For 8 crystals of space group Amm2, we report the maximum zone-centre phonon frequency without LO shift and minimum optical phonon frequency as obtained from calculations with PBE+D3(BJ), run in VASP 6.6.1. The column with the mean atomic mass is taken from the formula of each crystal rather than from the calculations.

| crystal | max. phonon at Γ, no LO shift (cm⁻¹) | mean atomic mass (u) | min. optical phonon at Γ (cm⁻¹) |
|---|---|---|---|
| SnPN3 | 1066.90 | 38.34 | −82.9 |
| GePN3 | 1087.65 | 29.12 | −80.0 |
| Au2IBr | 191.97 | 150.19 | 45.4 |
| ZnCd2SnO4 | 447.29 | 59.11 | 47.4 |
| GaAgSeS | 291.96 | 72.16 | 49.8 |
| Au2ICl | 229.77 | 139.07 | 54.5 |
| ZnSn3O4 | 497.56 | 60.69 | 64.6 |
| MgSn3O4 | 565.14 | 55.55 | 76.9 |

Of all entries, GePN3 has the highest maximum zone-centre phonon frequency without LO shift, at 1087.65 cm⁻¹, while Au2IBr has the lowest maximum zone-centre phonon frequency without LO shift, at 191.97 cm⁻¹. As a rule, though not without exceptions, the crystals whose mean atomic mass is higher are those whose maximum zone-centre phonon frequency without LO shift is lower. An example that runs the other way is ZnSn3O4, whose mean atomic mass of 60.69 u is higher than the 59.11 u of ZnCd2SnO4, while its maximum zone-centre phonon frequency without LO shift, 497.56 cm⁻¹, is higher than the 447.29 cm⁻¹ found for ZnCd2SnO4. Readers of the phonon tables should take any negative frequency to mean an imaginary frequency, and a structure that shows one is not stable in the form in which it was computed.